## Table of crystals of two elements with their maximum atomic spin moment and degree of spin polarisation near the Fermi level

This covers 8 crystals of two elements. The maximum atomic spin moment and degree of spin polarisation near the Fermi level in the table were all obtained from HISS calculations in the unnamed plane-wave code.

| crystal | structure | max. spin moment of an atom (μB) | degree of spin polarisation (%) |
|---|---|---|---|
| FeNi3 | Cu3Au type | 3.64 | 75 |
| CoNi | CsCl type | 2.13 | 67 |
| Mn3Si | Pm-3n | 4.21 | 30 |
| CoPt7 | Fm-3m | 2.55 | 33 |
| CoNi3 | Cu3Au type | 2.22 | 49 |
| FeCo | CsCl type | 3.42 | 96 |
| LiNi8 | I4/mmm | 0.94 | 13 |
| CoCu | CsCl type | 2.47 | 34 |

The maximum atomic spin moment ranges from 0.94 μB for LiNi8 up to 4.21 μB for Mn3Si. Comparing the degree of spin polarisation near the Fermi level with the maximum atomic spin moment across the table, there is no clear pattern. The 4 crystals that contain nickel have a mean maximum atomic spin moment of 2.23 μB. The rest come to 3.16 μB.